### Data brief on crystals with the rutile structure: density and volume per atom

This brief covers 15 crystals with the rutile structure. The density and volume per atom in the table come from my PBE calculations in the unnamed plane-wave code.

| crystal | density (g/cm³) | volume per atom (Å³) |
|---|---|---|
| SnSe2 | 5.30 | 28.9 |
| Ni2C | 7.38 | 9.7 |
| SnTe2 | 5.63 | 36.8 |
| Mo2Sn | 7.55 | 22.8 |
| GaP2 | 3.13 | 23.3 |
| GeBi2 | 8.15 | 33.3 |
| Si2C | 3.09 | 12.2 |
| Sr2Ga | 3.00 | 45.2 |
| CsW2 | 5.28 | 52.5 |
| HfPt2 | 13.22 | 23.8 |
| SnS2 | 4.15 | 24.4 |
| Tl2Re | 12.43 | 26.5 |
| Ag2Pd | 7.41 | 24.1 |
| Mg2O | 2.49 | 14.4 |
| ZnTl2 | 8.69 | 30.2 |

The density does not follow the volume per atom in any clear way here. Density equals the mean atomic mass divided by the volume per atom. With mass in u and volume in Å³, multiplying by 1.6605 gives g/cm³. Down the group, the density grows step by step: SnS2 4.15 g/cm³, SnSe2 5.30 g/cm³, SnTe2 5.63 g/cm³.

With PBE, calculated volumes tend to exceed measured ones slightly, so the densities are slightly underestimated.